### Table of mean nearest-neighbour distance and surface energy for films with (10-10) faces

For each of 15 films with (10-10) faces, the following table gives the mean nearest-neighbour distance and surface energy as calculated with MACE-MPA-0 in MACE.

```
crystal,crystal structure,film,mean nearest-neighbour distance (Å),surface energy (J/m²)
Ti2CO(10-10),R-3m,5.2 Å,1.9787,2.94
TiCrAlC(10-10),P-3m1,10.3 Å,2.1432,2.68
HfNi2Sb(10-10),P6_3/mmc,3.6 Å,2.4636,2.07
Al3CoNi2(10-10),P-3m1,14.0 Å,2.4396,1.96
TiSiC2(10-10),P6_3mc,14.0 Å,1.8868,1.91
AlN(10-10),P6_3/mmc,11.5 Å,1.8872,1.71
Ti2NbAl3(10-10),P-3m1,11.7 Å,2.6592,1.68
VPtSi(10-10),P6_3/mmc,14.6 Å,2.4308,1.61
NaNbS2(10-10),P6_3/mmc,11.8 Å,2.5618,0.94
MgS(10-10),wurtzite,10.5 Å,2.4033,0.53
PtTe2(10-10),CdI2 type,3.5 Å,2.6543,0.31
CdS(10-10),wurtzite,10.7 Å,2.5210,0.29
TiTl2As2S6(10-10),P-3,5.7 Å,2.4396,0.20
CdTe(10-10),wurtzite,4.0 Å,2.8011,0.14
HgTe(10-10),wurtzite,12.0 Å,2.8270,0.08
```

With 2.8270 Å, HgTe(10-10) shows the largest mean nearest-neighbour distance in the table, while the smallest mean nearest-neighbour distance, 1.8868 Å, belongs to TiSiC2(10-10). There is a general tendency for the surface energy to be lower where the mean nearest-neighbour distance is larger. One deviation concerns Ti2NbAl3(10-10) and TiTl2As2S6(10-10), where the mean nearest-neighbour distance is larger for Ti2NbAl3(10-10) (2.6592 Å, compared with 2.4396 Å for TiTl2As2S6(10-10)) but the surface energy of Ti2NbAl3(10-10) (1.68 J/m²) is higher than that of TiTl2As2S6(10-10) (0.20 J/m²). For Ti2NbAl3(10-10) and PtTe2(10-10), the mean nearest-neighbour distance is nearly identical (2.6592 Å and 2.6543 Å), whereas the surface energy differs markedly (1.68 J/m² and 0.31 J/m²).